## Calculated density and mean nearest-neighbour distance for crystals of space group P-4m2

This table holds calculated density and mean nearest-neighbour distance for 10 crystals of space group P-4m2. The calculations used MACE-MPA-0 and were run in MACE.

| crystal | density (g/cm³) | mean nearest-neighbour distance (Å) |
|---|---|---|
| In2BiSb | 6.18 | 2.8867 |
| Ti2Pt2SnPb | 10.86 | 2.7095 |
| MnAl2FeSn2 | 6.36 | 2.6030 |
| AlGa7As8 | 4.90 | 2.4817 |
| GaSbP2 | 4.26 | 2.4601 |
| AlGa2SbP4 | 3.77 | 2.4208 |
| AlGaAsP | 3.81 | 2.4121 |
| Fe2CuAuP2 | 8.62 | 2.3043 |
| VWC2 | 9.14 | 1.9556 |
| HfSi3C4 | 5.46 | 1.9417 |

The highest density in the table belongs to Ti2Pt2SnPb (10.86 g/cm³), the lowest to AlGa2SbP4 (3.77 g/cm³). Across the table, the density and the mean nearest-neighbour distance vary without a clear pattern between them. The mean density is 4.19 g/cm³ for the 4 crystals that contain gallium and 7.77 g/cm³ for all other crystals in the table.